**Effective hole mass and band gap of crystals that contain lead**

This table contains 18 crystals that contain lead. Their effective hole mass and band gap were not taken from experiment but calculated with PBEsol in VASP 6.6.1.

```
crystal                hole mass (mₑ)  band gap (eV)
Cs3Cd2PbF9 (P-3m1)              1.067            3.1
PbBrCl (Cmmm)                   0.992            2.5
SrHf2PbO6 (P4_2/mcm)            0.586            3.2
Cs2Pb2I3Br2Cl (Fmmm)            0.133            1.3
SnPb4Te5 (I4/mmm)               0.103            0.4
Cd3PbF8 (Pm-3m)                 2.290            2.7
ZrTiPb2O6 (Imm2)                0.504            2.3
Cs2SnPbI4Br2 (Pmmm)             0.057            0.5
Ti2Pb3O7 (I4/mmm)               0.440            1.4
ZnPbS2 (R3m)                    0.588            0.6
HfTiPb3O7 (I4mm)                0.621            1.3
Cs2SnPbBrCl5 (P4/mmm)           0.101            0.9
Pb2TeO5 (C2/c)                  1.404            2.0
ScTaPb2O6 (Amm2)                0.569            2.7
SrTi3Pb2O9 (Amm2)               0.701            2.0
Ge2Pb4TeSe4S (Amm2)             0.211            0.5
HgPb3S4 (R-3m)                  0.516            0.5
Ti2SiPb3O9 (P4/mmm)             0.405            1.1
```

A tendency is seen for the band gap to be larger where the effective hole mass is larger. One deviation is found for Pb2TeO5 and SrHf2PbO6. The effective hole mass is 1.404 mₑ for Pb2TeO5 and 0.586 mₑ for SrHf2PbO6, while the band gap is 2.0 eV and 3.2 eV, so the band gap of Pb2TeO5 is smaller despite its larger effective hole mass. The effective hole mass ranges from 0.057 mₑ for Cs2SnPbI4Br2 to 2.290 mₑ for Cd3PbF8. When the table is divided into the 3 crystals that contain tin and the rest, mean values of the effective hole mass of 0.087 mₑ and 0.735 mₑ are found.